The rows hold 6 crystals of space group P3_221. Their minimum direct gaps are calculated values, obtained with G0W0@PBEsol in VASP. The structures were relaxed beforehand with PBE. The mean atomic masses need no calculation. The formulas fix them.

```
crystal,mean atomic mass (u),minimum direct gap (eV)
HgTe,164,1.21
Te,128,0.45
Se,79,1.74
GeO2,35,5.80
S,32,4.56
SiO2,20,9.07
```

The largest minimum direct gap belongs to SiO2 (9.07 eV), and the smallest minimum direct gap to Te (0.45 eV). Where the mean atomic mass is higher, the minimum direct gap is mostly smaller. HgTe breaks the tendency. With 164 u, its mean atomic mass is higher than the 128 u of Te. Its minimum direct gap of 1.21 eV is larger than the 0.45 eV of Te.